## Computed lattice parameter a and formation energy for a set of crystals of space group Pmc2_1 that contain boron

For 8 crystals of space group Pmc2_1 that contain boron, the lattice parameter a and formation energy were calculated with PBEsol in VASP. The values are given below. Mean atomic masses are taken from the formulas, not from the calculations.

```
crystal  mean atomic mass (u)   a (Å)  formation energy (eV/atom)
ZrHfB2                   72.8  3.2155                      -0.760
HfTiBC                   62.3  2.9567                      -0.700
ScNbB2                   39.9  3.1359                      -0.651
LuYB8                    35.0  3.9637                      -0.601
LaLuB8                   40.0  4.0487                      -0.579
MnFeB2                   33.1  2.9459                      -0.510
GaBPN                    31.4  3.2228                      -0.376
FePdB2                   46.0  3.0736                      -0.197
```

Of all entries, the lattice parameter a is largest for LaLuB8, at 4.0487 Å, and smallest for MnFeB2, at 2.9459 Å. In this set, the lattice parameter a and the mean atomic mass appear unrelated. The lattice parameter a of HfTiBC (2.9567 Å) is close to that of MnFeB2 (2.9459 Å). Their mean atomic masses, 62.3 u and 33.1 u, differ clearly.